# Crystals that contain selenium, with minimum direct gaps

Listed: minimum direct gaps of 9 crystals that contain selenium, computed with DD-r2SCANH in the unnamed plane-wave code. Structures were relaxed beforehand with r2SCAN, not with the method used here. The mean atomic mass is not a calculated result. It follows from the formula.

```
crystal    structure  mean atomic mass (u)  minimum direct gap (eV)
LiGaSeS   I2_12_12_1                    47                     4.36
Mg4BeSe5         I-4                    50                     4.64
MgSe       rock salt                    52                     4.35
LiInSeS   I2_12_12_1                    58                     3.54
Zn4BeSe5         I-4                    67                     3.33
BeCd2Se3          Cc                    78                     2.67
MgCd2Se3          Cc                    81                     2.75
SnSe2          I-42d                    92                     2.55
HfSe2          I-42d                   112                     3.53
```

The minimum direct gap ranges from 2.55 eV for SnSe2 to 4.64 eV for Mg4BeSe5. Where the minimum direct gap is larger, the mean atomic mass is usually lower. The trend is not followed by HfSe2 and BeCd2Se3. The minimum direct gap of HfSe2 is larger (3.53 eV, against 2.67 eV for BeCd2Se3), while the mean atomic mass of HfSe2, at 112 u, is higher than the 78 u of BeCd2Se3. With almost equal minimum direct gap, 3.54 eV for LiInSeS and 3.53 eV for HfSe2, the two still differ clearly in mean atomic mass (58 u and 112 u).